We calculated change in volume per atom and substitution energy for 16 point defects in crystals that contain tin with r2SCAN+D3(BJ). VASP was used for all runs. The results are listed below.

| crystal | crystal structure | defect | change in volume (%) | substitution energy (eV) |
|---|---|---|---|---|
| TiSnSe2S2 | P3m1 | Sb-doped, cell of 24 atoms | 3.047 | 3.46 |
| SiSn7 | P-43m | Sb-doped, cell of 32 atoms | 2.465 | -0.10 |
| TaSn2SeS5 | P3m1 | Br-doped, cell of 36 atoms | 1.811 | -0.32 |
| ZnSnTe2 | R3m | In-doped, cell of 28 atoms | 1.411 | 0.49 |
| PtSnSe2S2 | Pm | Bi-doped, cell of 24 atoms | 1.352 | 1.47 |
| HfSnSeS3 | P3m1 | Br-doped, cell of 24 atoms | 0.614 | 0.45 |
| Pt2SnSe6 | P-3m1 | Cl-doped, cell of 36 atoms | 0.361 | 0.50 |
| ZrSnSe3S | P3m1 | Sb-doped, cell of 24 atoms | 0.360 | 0.82 |
| GeSn2Se6 | P-3m1 | Sb-doped, cell of 36 atoms | 0.277 | 0.80 |
| TiSn2S6 | P-3m1 | Sb-doped, cell of 36 atoms | 0.214 | 1.16 |
| NbSn2S6 | P-3m1 | P-doped, cell of 36 atoms | -0.044 | 1.53 |
| Sn4Se5S3 | Cm | In-doped, cell of 24 atoms | -0.247 | 0.40 |
| ZrSnTe4 | P-3m1 | In-doped, cell of 24 atoms | -0.274 | -0.17 |
| SnSe2 | CdI2 type | S-doped, cell of 27 atoms | -0.620 | -0.17 |
| GeSnSe4 | P2/m | P-doped, cell of 24 atoms | -3.079 | 1.80 |
| SnS2 | CdI2 type | Li-doped, cell of 27 atoms | -5.578 | 2.63 |

For these crystals, the change in volume per atom and the substitution energy appear unrelated. Sb-doped TiSnSe2S2 and Br-doped TaSn2SeS5 mark the two ends of the substitution energy range. The value is 3.46 eV for Sb-doped TiSnSe2S2 and -0.32 eV for Br-doped TaSn2SeS5. Each defect is neutral. Its energy assumes that atoms are exchanged with the pure elements.